**Calculated effective electron mass and density of crystals that contain oxygen**

The table below lists effective electron mass and density for 9 crystals that contain oxygen. All values were calculated at the PBEsol level with Quantum ESPRESSO.

| crystal | structure | electron mass (mₑ) | density (g/cm³) |
|---|---|---|---|
| Ge3N2O3 | Cmc2_1 | 0.21 | 5.62 |
| Ca4As2O | I4/mmm | 0.26 | 3.50 |
| TaVIn2O8 | Amm2 | 2.62 | 5.80 |
| KAlC2O6 | R-3 | 1.31 | 2.71 |
| SnO2 | C2/c | 0.28 | 5.21 |
| NaSbO3 | P4/mbm | 0.36 | 5.47 |
| Ge2N2O | Imm2 | 0.33 | 4.54 |
| K3TaNb2O9 | Cm | 0.49 | 5.45 |
| Sn2Pb4P2O13 | Imm2 | 0.23 | 8.53 |

Sorting the crystals by density gives no systematic ordering of the effective electron mass. In this table the density is highest for Sn2Pb4P2O13 and lowest for KAlC2O6, with values of 8.53 g/cm³ and 2.71 g/cm³.

Calculations of this type do not show that all of these crystals can be made. Some have not been made and exist only on paper.